# Minimum direct gap, longitudinal speed of sound and shear modulus, crystals that contain nickel

This table gives 11 crystals that contain nickel with their minimum direct gap, longitudinal speed of sound and shear modulus, calculated in Quantum ESPRESSO with PBEsol.

| crystal | structure | minimum direct gap (eV) | longitudinal speed of sound (km/s) | shear modulus (GPa) |
|---|---|---|---|---|
| TiNiSi | half-Heusler | 1.3 | 7.53 | 100.60 |
| ScNiP | half-Heusler | 1.4 | 6.98 | 77.53 |
| ZrNiGe | half-Heusler | 1.0 | 5.98 | 86.68 |
| TiNiSn | half-Heusler | 1.2 | 5.67 | 74.40 |
| HfNiSi | half-Heusler | 1.1 | 5.58 | 93.08 |
| ZrNiSn | half-Heusler | 0.9 | 5.50 | 80.03 |
| HfNiGe | half-Heusler | 1.2 | 5.18 | 89.29 |
| YNiSb | half-Heusler | 1.3 | 5.05 | 62.56 |
| HfNiSn | half-Heusler | 1.1 | 4.91 | 84.13 |
| ScNiBi | half-Heusler | 1.0 | 4.52 | 59.80 |
| Cs2NiF6 | Fm-3m | 1.9 | 2.59 | 7.38 |

Cs2NiF6 has the largest minimum direct gap at 1.9 eV. ZrNiSn has the smallest minimum direct gap at 0.9 eV. In this set, minimum direct gap does not follow shear modulus in any clear way. Down the group, minimum direct gap does not change in one direction: HfNiSi 1.1 eV, HfNiGe 1.2 eV, HfNiSn 1.1 eV.